# Minimum direct gap and effective electron mass of crystals of 5 elements

The table summarizes the minimum direct gap and effective electron mass computed for 10 crystals of 5 elements, using the PBE method as implemented in GPAW 26.7.0. The crystal structures had been relaxed beforehand with PBEsol. The values of the mean atomic mass are derived from the composition alone and are not results of the calculations.

| crystal | structure | minimum direct gap (eV) | electron mass (mₑ) | mean atomic mass (u) |
|---|---|---|---|---|
| CsRbInAgCl6 | F-43m | 0.9 | 0.3 | 65.38 |
| YMgGaSnN4 | Pm | 1.0 | 0.2 | 44.71 |
| Zn3CdSiSnO8 | R3m | 1.2 | 0.2 | 41.67 |
| K4AgAuSbAs | Cm | 1.2 | 0.3 | 82.24 |
| MgHgSnSe2S2 | C2 | 1.3 | 0.2 | 80.81 |
| CsRbInAgF6 | F-43m | 1.9 | 0.4 | 55.51 |
| MgSc2Ga2CdO8 | Pm | 2.6 | 0.4 | 35.29 |
| BaSrZrPbO6 | F-43m | 2.7 | 0.4 | 61.94 |
| ScAlGaInO6 | Cm | 3.1 | 0.3 | 35.25 |
| LuY3Si6N8O6 | Cm | 3.5 | 0.6 | 34.09 |

In most cases, the effective electron mass is larger where the minimum direct gap is larger. An exception is provided by MgHgSnSe2S2 and CsRbInAgCl6: MgHgSnSe2S2 has the larger minimum direct gap (1.3 eV against 0.9 eV), yet its effective electron mass is smaller (0.2 mₑ against 0.3 mₑ). Among the crystals listed, LuY3Si6N8O6 exhibits the largest minimum direct gap, at 3.5 eV, while CsRbInAgCl6 exhibits the smallest, at 0.9 eV. The mean minimum direct gap is 2.6 eV for the 5 members that contain oxygen and 1.3 eV for the remainder of the set.